# Formation energy, mean nearest-neighbour distance and density of crystals that contain carbon

For 16 crystals that contain carbon, we calculated the formation energy, mean nearest-neighbour distance and density with MACE-MPA-0+D3(BJ) in MACE, and the results are gathered in the table below. The mean atomic mass follows from the formula and does not depend on the calculations.

<table>
<tr><th>crystal</th><th>formation energy (eV/atom)</th><th>mean nearest-neighbour distance (Å)</th><th>mean atomic mass (u)</th><th>density (g/cm³)</th></tr>
<tr><td>CSO (R3m)</td><td>-0.6622</td><td>1.30</td><td>20.02</td><td>1.430</td></tr>
<tr><td>SiCO4 (F-43m)</td><td>-1.8360</td><td>1.41</td><td>17.35</td><td>2.152</td></tr>
<tr><td>TiCO4 (P6_3mc)</td><td>-2.0293</td><td>1.44</td><td>20.65</td><td>2.100</td></tr>
<tr><td>Si3CO8 (C2)</td><td>-2.4580</td><td>1.53</td><td>18.69</td><td>2.667</td></tr>
<tr><td>Ti2CO6 (C2)</td><td>-2.4389</td><td>1.58</td><td>22.64</td><td>2.815</td></tr>
<tr><td>Na3LiC2O6 (Cm)</td><td>-1.9323</td><td>1.63</td><td>16.33</td><td>2.361</td></tr>
<tr><td>Na3AgC2O6 (P-6m2)</td><td>-1.6528</td><td>1.69</td><td>24.74</td><td>3.251</td></tr>
<tr><td>NaAgCO3 (P6_3/mmc)</td><td>-1.3836</td><td>1.70</td><td>31.81</td><td>4.094</td></tr>
<tr><td>SiC (P6_3mc)</td><td>-0.3211</td><td>1.89</td><td>20.05</td><td>3.218</td></tr>
<tr><td>Si5SnC6 (P3m1)</td><td>-0.0775</td><td>1.90</td><td>27.60</td><td>4.087</td></tr>
<tr><td>TiSi8SnC10 (Pm)</td><td>-0.1420</td><td>1.90</td><td>25.57</td><td>3.835</td></tr>
<tr><td>Si4SnC5 (I-4m2)</td><td>-0.0834</td><td>1.92</td><td>29.11</td><td>4.270</td></tr>
<tr><td>HfSiC2 (R3m)</td><td>0.0778</td><td>1.97</td><td>57.65</td><td>7.285</td></tr>
<tr><td>NbInC2 (P6_3mc)</td><td>0.5913</td><td>2.08</td><td>57.94</td><td>6.246</td></tr>
<tr><td>BaCSIN (P2_1/m)</td><td>-1.0833</td><td>2.09</td><td>64.46</td><td>3.947</td></tr>
<tr><td>Pb2CO2 (I-4m2)</td><td>0.1224</td><td>2.19</td><td>91.68</td><td>9.058</td></tr>
</table>

For the mean nearest-neighbour distance, the two extremes are Pb2CO2, at 2.19 Å, and CSO, at 1.30 Å. Crystals with a larger mean nearest-neighbour distance mostly have a higher density as well, although this is a tendency rather than a strict rule. An exception appears with BaCSIN and Si4SnC5. The density of BaCSIN is lower (3.947 g/cm³, against 4.270 g/cm³ for Si4SnC5), even though BaCSIN has the larger mean nearest-neighbour distance (2.09 Å, against 1.92 Å). TiSi8SnC10 and NaAgCO3 form a further exception. The mean nearest-neighbour distance of TiSi8SnC10 is larger (1.90 Å against 1.70 Å for NaAgCO3), while the density of TiSi8SnC10 is lower, with 3.835 g/cm³ against 4.094 g/cm³.